For 9 crystals of space group I4mm, the table gives the minimum direct gap and effective electron mass. These are calculated values, obtained with PBEsol in CP2K. Structures were relaxed with r2SCAN first, and the properties were then calculated on those fixed structures with a different method. The mean atomic mass in the table is taken from the formula, not from the calculations.

```
crystal      minimum direct gap (eV)  mean atomic mass (u)  electron mass (mₑ)
LaMgAlO4                         2.6                    36               0.326
Ca3HfTiO7                        2.1                    38               0.647
LaMgInO4                         1.6                    49               0.254
Sr3HfTiO7                        2.1                    50               0.644
Sr3ZrHfO7                        3.5                    54               0.503
Sr3HfSnO7                        3.3                    56               0.415
LaLuMgO4                         2.9                    57               0.496
Ba3HfTiO7                        2.0                    63               0.678
BaSrCa2Sb2O                      0.5                    81               0.121
```

The effective electron mass does not appear to depend in any clear way on the minimum direct gap for these crystals. Of all entries, Sr3ZrHfO7 has the largest minimum direct gap (3.5 eV) and BaSrCa2Sb2O has the smallest minimum direct gap (0.5 eV).

These results do not show that every listed crystal can be made. Several may exist only on paper.